**Computed mean nearest-neighbour distance, density of states near the Fermi level and formation energy for a set of crystals that contain nitrogen**

For 8 crystals that contain nitrogen, the mean nearest-neighbour distance, density of states near the Fermi level and formation energy were calculated with PBEsol in GPAW. The values are given below. Values of mean atomic mass follow directly from the chemical formula.

\begin{tabular}{lrrrrr}
\hline
crystal & structure & mean nearest-neighbour distance (Å) & mean atomic mass (u) & DOS within 0.2 eV of the Fermi level (states/eV per atom) & formation energy (eV/atom) \\
\hline
MoN & P-62m & 2.0189 & 55.0 & 0.808 & -0.38 \\
RuWCN & P6\_3mc & 2.0522 & 77.7 & 0.643 & 0.18 \\
NaSe3N & R-3c & 2.0727 & 54.8 & 0.713 & 0.22 \\
Nb3V2CN4 & Immm & 2.1083 & 44.9 & 0.498 & -1.05 \\
HfMoN2 & Pmmn & 2.1773 & 75.6 & 0.160 & -1.21 \\
ZrMoCN & R3m & 2.1954 & 53.3 & 0.368 & -0.85 \\
HfWN2 & P-3m1 & 2.2061 & 97.6 & 0.218 & -0.94 \\
HfNbCN & P4/mmm & 2.2320 & 74.4 & 0.350 & -1.17 \\
\hline
\end{tabular}

A larger mean nearest-neighbour distance tends to go with a lower density of states near the Fermi level, though not in every case. HfNbCN and HfMoN2 run against this. HfNbCN has the larger mean nearest-neighbour distance (2.2320 Å against 2.1773 Å), but its density of states near the Fermi level, 0.350 states/eV per atom, is higher than the 0.160 states/eV per atom of HfMoN2. Mean nearest-neighbour distance: maximum for HfNbCN (2.2320 Å), minimum for MoN (2.0189 Å).